Below are PBE values of band gap and density for 15 crystals of four elements, obtained with VASP 6.6.1. The mean atomic mass is not a calculated result but follows from the formula.

| crystal | band gap (eV) | mean atomic mass (u) | density (g/cm³) |
|---|---|---|---|
| Ge3Sn3P5N3 (P-6) | 0.0 | 55.1 | 4.3 |
| Sc2ZrRu3P3 (Amm2) | 0.0 | 64.1 | 7.0 |
| Al4GaSbAs4 (R3m) | 0.2 | 59.9 | 4.0 |
| Zn2PbSe2S (P-3m1) | 0.0 | 88.0 | 6.8 |
| Si5GeSnC5 (R3) | 1.6 | 32.7 | 4.2 |
| Hg8Te3SeS4 (P3m1) | 0.0 | 137.2 | 7.3 |
| Ta4Al8Cu3Pt (Immm) | 0.0 | 82.8 | 8.7 |
| Hf2TaNbV8 (R3m) | 0.0 | 86.5 | 9.1 |
| MgHg3Pb2S6 (P4/mmm) | 0.0 | 102.7 | 7.4 |
| HfSi2GeO8 (P3) | 4.4 | 36.3 | 3.1 |
| LaCuTeO (P4/nmm) | 1.2 | 86.5 | 6.9 |
| CaZn2SnO4 (C2/m) | 1.1 | 44.2 | 5.5 |
| La2AlPtPb2 (Imm2) | 0.0 | 152.4 | 9.0 |
| Sr2FeOsO6 (P4/mmm) | 0.0 | 51.7 | 6.9 |
| Al2GaInN4 (I-4) | 1.9 | 36.8 | 5.1 |

Crystals with a higher density mostly have a higher mean atomic mass as well. The trend does not hold for Hf2TaNbV8 and Hg8Te3SeS4: with a higher density (9.1 g/cm³ against 7.3 g/cm³), Hf2TaNbV8 has a lower mean atomic mass (86.5 u against 137.2 u). Hg8Te3SeS4 is less dense than Hf2TaNbV8 despite its heavier atoms, because they take up more room (31.13 Å³ against 15.75 Å³ per atom). Hf2TaNbV8 and La2AlPtPb2 have nearly the same density (9.1 g/cm³ and 9.0 g/cm³) but clearly different mean atomic masses (86.5 u and 152.4 u). The density is highest for Hf2TaNbV8, at 9.1 g/cm³, and lowest for HfSi2GeO8, at 3.1 g/cm³. The mean density is 3.9 g/cm³ for the 3 crystals that contain germanium and 7.0 g/cm³ for all others. Band gaps calculated with PBE usually fall below measured ones.